Crystals of four elements: calculated densities of states near the Fermi level

The table lists the densities of states near the Fermi level of 9 crystals of four elements, calculated with WC in SIESTA 5.4.2. The geometries come from an earlier relaxation with PBE. The mean atomic mass given for each crystal follows from its formula alone.

```
crystal	DOS within 0.2 eV of the Fermi level (states/eV per atom)	mean atomic mass (u)
GaIn2As2N (Imm2)	0.1	77
Sr2TiNbO6 (P4/mmm)	0.2	41
Ca2NbSnO6 (Pmm2)	0.2	39
HfTa2Nb2C5 (R-3m)	0.3	79
KLaTa2O6 (P4/mmm)	0.3	64
CoPtRuSi6 (Imm2)	0.4	58
MgCuPCl (I-4m2)	0.5	39
Ti3CoPd2Ge3 (Amm2)	0.8	70
Al2CoCuRu2 (Cmmm)	0.8	63
```

Although the mean atomic mass is nearly equal for KLaTa2O6 and Al2CoCuRu2 (64 u against 63 u), their density of states near the Fermi level differs markedly: 0.3 states/eV per atom against 0.8 states/eV per atom. The mean atomic mass and the density of states near the Fermi level do not appear to be related in any consistent way here. Averaged over the 3 crystals that contain cobalt, the density of states near the Fermi level is 0.7 states/eV per atom, compared with 0.3 states/eV per atom for the others.